### Minimum direct gap, surface energy and electron affinity for a set of films that contain oxygen

The following table gathers 9 films that contain oxygen, together with their minimum direct gap, surface energy and electron affinity as calculated at the PBEsol level in GPAW with local orbitals.

| crystal | crystal structure | film | minimum direct gap (eV) | surface energy (J/m²) | electron affinity (eV) |
|---|---|---|---|---|---|
| TiO2(100) | I4_1/amd | 3.8 Å | 2.992 | 0.6 | 4.91 |
| NbNO(010) | P2_1/c | 5.0 Å | 0.980 | 3.1 | 2.39 |
| ZrHfO4(010) | Pc | 15.7 Å | 3.583 | 1.8 | 3.79 |
| HfTiO4(010) | P2_1/m | 3.8 Å | 4.038 | 0.6 | 3.54 |
| Nb2O5(010) | Pmmn | 19.3 Å | 1.603 | 0.8 | 4.94 |
| HfO2(100) | Pca2_1 | 10.4 Å | 3.923 | 2.0 | 3.33 |
| ZnO(10-10) | wurtzite | 14.0 Å | 0.798 | 1.2 | 5.10 |
| SnSiO4(110) | C222_1 | 10.2 Å | 2.663 | 0.4 | 5.80 |
| ZrO2(001) | Pnma | 12.9 Å | 3.379 | 1.7 | 4.53 |

There is a general tendency in the table for the electron affinity to decrease as the surface energy increases. Not every pair follows the trend. Compare ZnO(10-10) and HfTiO4(010): the surface energy is 1.2 J/m² for ZnO(10-10) and 0.6 J/m² for HfTiO4(010), while the electron affinity is 5.10 eV and 3.54 eV, so here the electron affinity is larger for the crystal whose surface energy is higher. Grouping the crystals gives the following means for the electron affinity: 3.55 eV for the 3 that contain hafnium, and 4.61 eV for the remainder.